# Calculated effective hole mass, effective electron mass and mean nearest-neighbour distance for crystals that contain magnesium

The table lists effective hole mass, effective electron mass and mean nearest-neighbour distance for 18 crystals that contain magnesium, calculated with PBE in VASP.

| crystal | structure | hole mass (mₑ) | electron mass (mₑ) | mean nearest-neighbour distance (Å) |
|---|---|---|---|---|
| MgZn5Sn2Te8 | P3m1 | 0.47 | 0.64 | 2.74 |
| MgBe3O4 | Amm2 | 1.31 | 0.49 | 1.67 |
| MgTi2Hg3Se8 | C2 | 1.14 | 0.48 | 2.49 |
| Mg5ZnSi2O10 | C2/m | 3.66 | 0.37 | 1.81 |
| Mg3AsP | Cmme | 0.48 | 0.29 | 2.62 |
| Mg5HgO6 | C2/m | 0.97 | 0.29 | 2.10 |
| SrMgTeO | Cmcm | 0.52 | 0.24 | 2.41 |
| MgZnCdS2O | Cmc2_1 | 0.63 | 0.19 | 2.25 |
| Mg3Cd3SeS5 | P31m | 0.49 | 0.18 | 2.51 |
| MgZn2CdO4 | P1 | 0.65 | 0.18 | 2.02 |
| Mg5CdTe5Se | P31m | 0.49 | 0.16 | 2.73 |
| Mg2Zn2TeSe3 | Cm | 0.33 | 0.14 | 2.54 |
| Mg2CdHgTe3S | Pmm2 | 0.24 | 0.11 | 2.68 |
| MgZnCd2Se4 | Pc | 0.30 | 0.10 | 2.57 |
| MgCd4Te5 | Imm2 | 0.20 | 0.08 | 2.85 |
| Mg3CdHg2Te6 | Pm | 0.13 | 0.05 | 2.83 |
| MgIn4CdSe8 | F-43m | 0.89 | 0.05 | 2.70 |
| BaSrMg4Bi4 | P-3m1 | 0.09 | 0.03 | 3.09 |

On the whole, mean nearest-neighbour distance and effective hole mass move in opposite directions here: where the mean nearest-neighbour distance is larger, the effective hole mass is mostly smaller. The tendency does not hold for MgIn4CdSe8 and Mg3Cd3SeS5. Although the mean nearest-neighbour distance of MgIn4CdSe8 is larger (2.70 Å compared with 2.51 Å), its effective hole mass of 0.89 mₑ is larger than the 0.49 mₑ of Mg3Cd3SeS5. Likewise, Mg5CdTe5Se has the larger mean nearest-neighbour distance when set against MgZnCd2Se4, at 2.73 Å versus 2.57 Å, while its effective hole mass, at 0.49 mₑ, is larger than the 0.30 mₑ of MgZnCd2Se4. Of the crystals in the table, 6 contain oxygen. Their mean effective hole mass is 1.29 mₑ, against 0.44 mₑ for the others.